# Calculated density of states near the Fermi level, change in volume per atom and distance to the site's neighbours for point defects in crystals that contain titanium

Let's look at 12 point defects in crystals that contain titanium. We use Quantum ESPRESSO 7.5 with PBE to calculate their density of states near the Fermi level, change in volume per atom and distance to the site's neighbours, and the table sums them up.

```
crystal     crystal structure                                           defect  DOS within 0.4 eV of the Fermi level (states/eV per atom)  change in volume (%)  mean distance to neighbours (Å)
Ti2InN               P6_3/mmc                                            25% C                                                      0.500                   1.4                            2.119
Ti2NbCN2                P-3m1                                           25% Ta                                                      0.375                   0.1                            2.172
TiN                 rock salt                                           3.7% O                                                      0.423                   0.2                            2.218
TiC                 rock salt                       Hf-doped, cell of 32 atoms                                                      0.158                   1.6                            2.228
Zr2HfTiN4                Cmmm                                          6.25% C                                                      0.369                   0.4                            2.234
HfTiCN                 P4/mmm  25% Zr, +0.5% biaxial strain in the (001) plane                                                      0.289                   0.1                            2.249
Hf3TiC4                  R-3m                        N-doped, cell of 32 atoms                                                      0.164                  -0.4                            2.274
TiPdGe                  P-62m                       Si-doped, cell of 27 atoms                                                      0.659                  -0.5                            2.619
Ti2Si3Ge                   C2                                         8.33% As                                                      0.341                   0.7                            2.747
TiSiGe                   F222                                         8.33% Nb                                                      0.354                   0.2                            2.759
TiTaW2Si4                Pmm2                                           25% Zn                                                      0.595                   0.7                            2.834
HfTiMo2Si4               Pmm2                                         6.25% Ge                                                      0.613                   0.5                            2.871
```

If we plot distance to the site's neighbours against density of states near the Fermi level for these crystals, we get no clear pattern.